For 17 films that contain rhenium, the surface energy and work function were calculated with PBEsol, using Quantum ESPRESSO, and the results are collected in the following table.

| crystal | crystal structure | film | surface energy (J/m²) | work function (eV) |
|---|---|---|---|---|
| RuRe(10-10) | R-3m | 6.3 Å | 3.43 | 4.688 |
| ReSb4(010) | P-1 | 6.5 Å | 0.57 | 4.284 |
| TaReTe2S2(110) | Imm2 | 15.3 Å | 0.59 | 4.702 |
| Re2N(10-10) | P6_3/mmc | 9.8 Å | 3.08 | 5.351 |
| NbReGe4(100) | C2/m | 16.5 Å | 1.46 | 4.870 |
| ReTe2(001) | Pa-3 | 13.1 Å | 0.68 | 4.634 |
| CoReP(010) | Pnma | 5.6 Å | 2.68 | 5.198 |
| MgReN2(11-20) | P6_3/mmc | 5.8 Å | 1.64 | 4.335 |
| HfRe2(10-10) | P6_3/mmc | 9.0 Å | 3.15 | 4.114 |
| ReMo2(100) | Fmmm | 7.8 Å | 3.55 | 4.154 |
| ReW3(0001) | R-3m | 4.5 Å | 3.82 | 4.133 |
| ReW4(0001) | R-3m | 9.1 Å | 3.90 | 4.110 |
| PtRuRe2Si2(100) | Pmn2_1 | 3.9 Å | 2.43 | 4.808 |
| RuRe3(100) | Imm2 | 6.8 Å | 3.77 | 4.598 |
| CoReB(100) | Pnma | 11.1 Å | 3.84 | 5.366 |
| MnAl2ReSn2(001) | P-4m2 | 18.3 Å | 1.05 | 4.601 |
| ReTeS(001) | F-43m | 15.0 Å | 0.64 | 4.767 |

If the crystals are sorted by surface energy, the values of work function show no recognisable trend. If ReW4(0001) is compared with CoReB(100), the values of surface energy, 3.90 J/m² and 3.84 J/m², are seen to be close, while those of work function, 4.110 eV and 5.366 eV, are not.